### Computed density of states near the Fermi level, volume per atom and formation energy of crystals of space group P-4m2 that contain molybdenum

We calculated the density of states near the Fermi level, volume per atom and formation energy of 8 crystals of space group P-4m2 that contain molybdenum. The method was PBEsol, and the program was GPAW. The results are in the table.

<table>
<tr><th>crystal</th><th>DOS within 0.2 eV of the Fermi level (states/eV per atom)</th><th>volume per atom (Å³)</th><th>formation energy (eV/atom)</th></tr>
<tr><td>NiPd2MoGe2</td><td>1.056</td><td>14.552</td><td>-0.19</td></tr>
<tr><td>FeCo3Cu3Mo</td><td>1.012</td><td>11.377</td><td>0.16</td></tr>
<tr><td>TaCo3Ru3Mo</td><td>0.930</td><td>12.793</td><td>-0.12</td></tr>
<tr><td>Ca2FeMoSi2</td><td>0.674</td><td>19.518</td><td>-0.34</td></tr>
<tr><td>MoSiC2</td><td>0.665</td><td>11.631</td><td>0.43</td></tr>
<tr><td>Al2RuMo5</td><td>0.592</td><td>14.700</td><td>-0.22</td></tr>
<tr><td>Al2WMo5</td><td>0.443</td><td>14.959</td><td>-0.21</td></tr>
<tr><td>VAl2Mo5</td><td>0.350</td><td>14.672</td><td>-0.25</td></tr>
</table>

We saw a tendency in the table. Where the volume per atom was larger, the formation energy was mostly lower. Al2WMo5 went against this. Its volume per atom was larger than that of VAl2Mo5 (14.959 Å³ against 14.672 Å³). Yet its formation energy was higher: -0.21 eV/atom against -0.25 eV/atom. Of all the crystals, Ca2FeMoSi2 reached the largest volume per atom: 19.518 Å³. FeCo3Cu3Mo had the smallest volume per atom: 11.377 Å³.